For 7 crystals of space group P2/c, the table reports the maximum atomic spin moment and band gap on the k-point mesh, computed at the r2SCAN level in VASP. Structural relaxation was carried out separately, with PBE+U, before the properties were computed. A gap below 0.1 eV counts as zero. Mean atomic masses are included for reference. They follow from the formula of each crystal.

```
crystal,mean atomic mass (u),max. spin moment of an atom (μB),gap on the k-point mesh (eV)
RbV2FeO7,32.29,4.09,1.44
CsV2FeO7,36.60,4.09,1.43
KV2FeO7,28.07,4.09,1.45
MnTlW2O8,62.92,4.44,0.00
CaNi2O4,31.64,0.88,0.23
NaV2FeO7,26.61,4.09,1.45
RbVMn2O7,32.57,2.58,0.11
```

The mean atomic mass and the band gap on the k-point mesh broadly move in opposite directions: where the mean atomic mass is higher, the band gap on the k-point mesh is usually smaller. The tendency does not hold for RbV2FeO7 and CaNi2O4. Although the mean atomic mass of RbV2FeO7 is higher (32.29 u compared with 31.64 u), its band gap on the k-point mesh, 1.44 eV, is larger than that of CaNi2O4, 0.23 eV. For the 4 crystals that contain iron, the band gap on the k-point mesh averages 1.44 eV. The other crystals average 0.11 eV. A similar mean atomic mass does not imply a similar band gap on the k-point mesh: RbV2FeO7 (32.29 u, 1.44 eV) and RbVMn2O7 (32.57 u, 0.11 eV) are an example.